This table covers 11 crystals that contain silicon. For each crystal it gives the longitudinal speed of sound and elastic constant C13. The values come from calculations with PET-MAD-S 1.6+D3(BJ), run in UPET.

```
crystal,structure,longitudinal speed of sound (km/s),C13 (GPa)
SiSe2,I-42d,3.663,29
Zr3Si3N8,R-3m,8.187,147
Ti2Pt2SiGe,P-4m2,5.258,139
HfSiSe,P4/nmm,4.768,72
Hf3Si3N8,P-6,5.609,77
Cu2HgSiS4,I-42m,4.662,66
Si4PbC5,I-4m2,8.333,121
Si3Sn3N8,P-6,6.652,56
CdCu2SiSe4,I-42m,4.220,56
Hf3Si3N8,R-3m,6.607,140
CdAg2SiTe4,I-42m,3.372,42
```

The longitudinal speed of sound ranges from 3.372 km/s for CdAg2SiTe4 to 8.333 km/s for Si4PbC5. The table shows a tendency. The longitudinal speed of sound mostly grows with the elastic constant C13.

Ti2Pt2SiGe and Si3Sn3N8 go against this tendency. The elastic constant C13 of Ti2Pt2SiGe is higher, at 139 GPa against 56 GPa. Yet its longitudinal speed of sound is lower, at 5.258 km/s against 6.652 km/s. The 3 crystals that contain selenium have a mean longitudinal speed of sound of 4.217 km/s. The remaining crystals have a mean of 6.085 km/s. The calculations do not settle whether all of these crystals can be made. Some of them are purely hypothetical.